# A table of crystals of space group Fmm2 with their net spin moment per atom and volume per atom

We consider 6 crystals of space group Fmm2. Their net spin moment per atom and volume per atom, given in the table, are results of LDA calculations carried out in VASP. Calculations of this kind leave open whether every one of these crystals can be made, and some of them exist only on paper.

```
crystal	net moment per atom (μB)	volume per atom (Å³)
Fe2SiO4	0.00	10.773
Fe3CoB2	0.82	8.268
MnFe2CoB2	0.65	8.269
FeCu2SnS4	0.00	18.396
CoCu2SnSe4	0.00	21.017
Fe3NiB2	0.69	8.310
```

Among these crystals, CoCu2SnSe4 has the largest volume per atom and Fe3CoB2 the smallest. The net spin moment per atom and the volume per atom tend to move in opposite directions: where the net spin moment per atom is larger, the volume per atom is mostly smaller.

Consider, as a counterexample, Fe3NiB2 and MnFe2CoB2. The net spin moment per atom is 0.69 μB for Fe3NiB2 and 0.65 μB for MnFe2CoB2, whereas the volume per atom is 8.310 Å³ and 8.269 Å³, so the volume per atom of Fe3NiB2 is larger despite its larger net spin moment per atom. If we separate the 3 crystals that contain boron from the rest, we find a mean volume per atom of 8.282 Å³ for them and of 16.729 Å³ for the others.